Point defects in crystals that contain magnesium: change in volume per atom and distance to the site's neighbours

The table lists change in volume per atom and distance to the site's neighbours for 12 point defects in crystals that contain magnesium, calculated with PET-OMat-S in UPET.

| crystal | crystal structure | defect | change in volume (%) | mean distance to neighbours (Å) |
|---|---|---|---|---|
| MgPbSeS | R3m | Ga-doped, cell of 28 atoms | -1.256 | 2.99 |
| Mg4GaBi | R-3m | Ag-doped, cell of 24 atoms | -0.856 | 3.07 |
| MgHgTeSe | R3m | 25% Tl | 2.310 | 2.93 |
| Mg4AsBr3Cl2 | P-62m | S-doped, cell of 30 atoms | 0.237 | 2.38 |
| MgGeO3 | R-3 | 4.17% S | 3.813 | 2.28 |
| MgTa2O6 | P4_2/mnm | Nb-doped, cell of 36 atoms | 0.195 | 2.02 |
| MgSc2Se4 | I4_1/amd | P-doped, cell of 28 atoms | -0.472 | 2.55 |
| Mg2Hg2SeS3 | P3m1 | 25% Al | -2.220 | 2.43 |
| Mg2Au3 | P-3m1 | 25% Pb | 4.458 | 3.22 |
| MgZn2Cd3Te6 | P3m1 | As-doped, cell of 36 atoms | -1.278 | 2.56 |
| MgCdSn2P4 | I-4 | Ag-doped, cell of 32 atoms | -0.594 | 2.51 |
| Mg5ZnO6 | P2/m | N-doped, cell of 24 atoms | 1.292 | 2.15 |

The data give no consistent trend of change in volume per atom with distance to the site's neighbours. The largest distance to the site's neighbours in the table belongs to Mg2Au3 with 25% Pb (3.22 Å), the smallest distance to the site's neighbours to Nb-doped MgTa2O6 (2.02 Å). For the 3 entries that contain oxygen, the mean distance to the site's neighbours is 2.15 Å, compared with 2.74 Å for all other entries.